For 10 crystals of space group P2_1/m that contain oxygen, the density and formation energy were calculated with SevenNet-l3i5+D3(BJ), using SevenNet 0.13.0, and the results are collected in the following table.

\begin{tabular}{lrr}
\hline
crystal & density (g/cm³) & formation energy (eV/atom) \\
\hline
CdSnO2 & 6.559 & -1.1409 \\
MgSnO2 & 4.520 & -1.8480 \\
ZnSnO2 & 6.116 & -1.2323 \\
Mg2Ga2O5 & 4.115 & -2.2782 \\
AgCNO & 4.336 & -0.2635 \\
Mg2CdO3 & 5.420 & -2.1972 \\
MgZnCdO3 & 6.383 & -1.7117 \\
Mg2ZnO3 & 4.704 & -2.3498 \\
Y2O3 & 5.436 & -3.5711 \\
ZrHfO4 & 8.197 & -3.4766 \\
\hline
\end{tabular}

When the density is compared with the formation energy, no consistent pattern is found for these crystals. At one end of the range lies AgCNO, whose formation energy of -0.2635 eV/atom is the highest in the table. At the other end lies Y2O3, with -3.5711 eV/atom.